Calculated band gaps of crystals of space group Cm

We calculated the band gaps of 13 crystals of space group Cm with PBEsol+D3(BJ), using GPAW 26.7.0, and collected the results in this table. The structures used here come from an earlier relaxation with r2SCAN. The mean atomic mass is taken from the formula rather than from the calculations.

```
crystal	mean atomic mass (u)	band gap (eV)
BaSrHN	60	1.79
Zn2CdTe2Se	96	0.62
GaIn5Sb5As	111	0.00
GaIn5Sb6	115	0.00
Al2Ga2InAs5	68	0.74
Si7GeSn2C2	44	0.00
In5Ag4Au3	133	0.00
AlGa2P3	43	1.41
Al2Ga2InN5	38	1.67
Al2Ga2InSb5	92	0.37
Si3Sn6Pb	100	0.00
Al2Ga2InP5	46	1.42
Cu2HgSnTeSeS2	90	0.00
```

Here the band gap falls steadily as one element moves down its group: Al2Ga2InN5 1.67 eV, Al2Ga2InP5 1.42 eV, Al2Ga2InAs5 0.74 eV, Al2Ga2InSb5 0.37 eV. On the whole, a larger band gap goes along with a lower mean atomic mass in this table. Not every pair fits. The band gap of Zn2CdTe2Se is larger than that of Si7GeSn2C2 (0.62 eV against 0.00 eV), and still the mean atomic mass of Zn2CdTe2Se is higher (96 u against 44 u). A further case is BaSrHN compared with AlGa2P3. With 1.79 eV against 1.41 eV, the band gap of BaSrHN is larger, yet its mean atomic mass is higher: 60 u for BaSrHN and 43 u for AlGa2P3.